**Table of minimum direct gaps for crystals of space group P-4m2**

Using Elk and LDA, the minimum direct gaps were calculated for 10 crystals of space group P-4m2, as listed in the table below. Before these calculations, all structures had been relaxed with r2SCAN. Keep in mind that the mean atomic mass comes straight from the formula, not from the calculations.

\begin{tabular}{lrr}
\hline
crystal & minimum direct gap (eV) & mean atomic mass (u) \\
\hline
GaBN2 & 3.5 & 27.14 \\
NbAlO4 & 2.2 & 30.65 \\
ScNbO4 & 2.1 & 33.64 \\
LaNbO4 & 2.0 & 49.30 \\
LuNbO4 & 2.0 & 55.31 \\
YGaN2 & 1.7 & 46.66 \\
Al2Ga2As3P & 1.1 & 56.14 \\
CdPbSe2 & 1.0 & 119.39 \\
GaBAs2 & 0.6 & 57.59 \\
Cd2TeSe & 0.2 & 107.85 \\
\hline
\end{tabular}

The minimum direct gap ranges from 0.2 eV for Cd2TeSe up to 3.5 eV for GaBN2. As a rule, the minimum direct gap goes down as the mean atomic mass goes up, though not in every case. It does not hold for LuNbO4 and YGaN2. Here the crystal with the higher mean atomic mass, LuNbO4 (55.31 u against 46.66 u), is also the one whose minimum direct gap is larger (2.0 eV against 1.7 eV).